Listed in the table are the elastic constant C11 and transverse speed of sound of 12 crystals that contain aluminium, computed with PBE using the VASP 6.6.1 code. Calculations of this kind do not tell us whether all of these crystals can actually be made, and some of them exist only on paper.

| crystal | structure | C11 (GPa) | transverse speed of sound (km/s) |
|---|---|---|---|
| ScAlAs2 | P3m1 | 83 | 2.1 |
| AlGa3Sb4 | P-4m2 | 87 | 2.4 |
| ScAlBi2O6 | P-6m2 | 178 | 2.6 |
| Al3Ni2Rh | P-3m1 | 285 | 2.8 |
| MnAlCoCu | P4mm | 188 | 3.1 |
| AlPO4 | I-4 | 68 | 3.3 |
| AlWN2 | P3m1 | 374 | 3.4 |
| AlGaIn2N4 | P-42m | 206 | 3.6 |
| AlInO3 | cubic perovskite | 266 | 3.6 |
| ScAl2BiO6 | R3 | 326 | 3.8 |
| Al2FeCo | Heusler | 305 | 4.5 |
| YAl2N3 | P-3m1 | 373 | 4.9 |

The transverse speed of sound is highest for YAl2N3 (4.9 km/s) and lowest for ScAlAs2 (2.1 km/s). If you sort the table by transverse speed of sound, you will find that a higher transverse speed of sound generally means a higher elastic constant C11. AlPO4 and ScAlBi2O6 are an example that does not fit. Although the transverse speed of sound of AlPO4 is higher (3.3 km/s, versus 2.6 km/s for ScAlBi2O6), its elastic constant C11 is lower (68 GPa, versus 178 GPa).